The table below lists mean nearest-neighbour distance, basal-plane thermal expansion coefficient at 300 K and shear modulus for 9 crystals of space group P-6m2. All values are calculated, using PBEsol in Quantum ESPRESSO 7.5.

```
crystal  mean nearest-neighbour distance (Å)  basal-plane thermal expansion coefficient at 300 K (×10⁻⁶/K)  shear modulus (GPa)
TiVC2                                 2.0215                                                             4                   83
BaAgAs                                2.9007                                                            12                   31
Al3Rh                                 2.6060                                                            17                   33
LaYO3                                 2.3229                                                             7                   37
BaLiAs                                2.8725                                                            17                   24
SiGe                                  2.3772                                                             4                   56
SiC                                   1.7562                                                             2                  158
LaScO3                                2.2083                                                             8                   37
TiNbC2                                2.0964                                                             3                   81
```

There is a rough inverse trend. A larger basal-plane thermal expansion coefficient at 300 K mostly comes with a lower shear modulus. It doesn't hold for every pair. TiVC2 has a basal-plane thermal expansion coefficient at 300 K of 4 ×10⁻⁶/K and TiNbC2 one of 3 ×10⁻⁶/K. Still, the shear modulus of TiVC2 (83 GPa) is higher than that of TiNbC2 (81 GPa). I split the table. The 3 crystals that contain carbon average 3 ×10⁻⁶/K in basal-plane thermal expansion coefficient at 300 K. The remaining ones average 11 ×10⁻⁶/K.